**Crystals that contain fluorine: density, band gap and volume per atom**

The table lists the density, band gap and volume per atom of 13 crystals that contain fluorine. All values were calculated with PBEsol in CP2K.

| crystal | structure | density (g/cm³) | band gap (eV) | volume per atom (Å³) |
|---|---|---|---|---|
| K2TeOF4 | Cmcm | 3.369 | 4.6 | 18.349 |
| LiHF2 | R-3m | 2.243 | 8.0 | 8.504 |
| RbAsF6 | R-3 | 3.643 | 4.8 | 15.633 |
| LiPbF3 | cubic perovskite | 7.602 | 3.7 | 11.846 |
| SbSe2F | P4_2/mmc | 3.649 | 0.0 | 33.984 |
| SrCa3F8 | Pm-3m | 3.540 | 6.9 | 14.065 |
| BaLiF3 | cubic perovskite | 5.245 | 6.6 | 12.745 |
| SrAgSeF | P4/nmm | 6.201 | 1.0 | 19.646 |
| BaBPF10 | P-62m | 3.077 | 7.2 | 15.320 |
| CsRbAgBiF6 | F-43m | 5.301 | 2.3 | 20.336 |
| Hg2SnF6 | P-31m | 6.816 | 0.7 | 17.159 |
| K2HF | P4/mmm | 2.047 | 3.9 | 19.913 |
| CaLiF3 | cubic perovskite | 3.374 | 6.6 | 10.237 |

By volume per atom, SbSe2F comes out on top with 33.984 Å³ and LiHF2 at the bottom with 8.504 Å³. As a rule, a larger band gap comes with a smaller volume per atom here, with some exceptions. Compare RbAsF6 and LiPbF3. The band gap is 4.8 eV for RbAsF6 and 3.7 eV for LiPbF3, so RbAsF6 has the larger band gap. Still, its volume per atom of 15.633 Å³ is larger than the 11.846 Å³ of LiPbF3.

As a rule, PBEsol underestimates band gaps relative to measurement. These calculations do not show whether all of these crystals can be made. Some of them exist only on paper.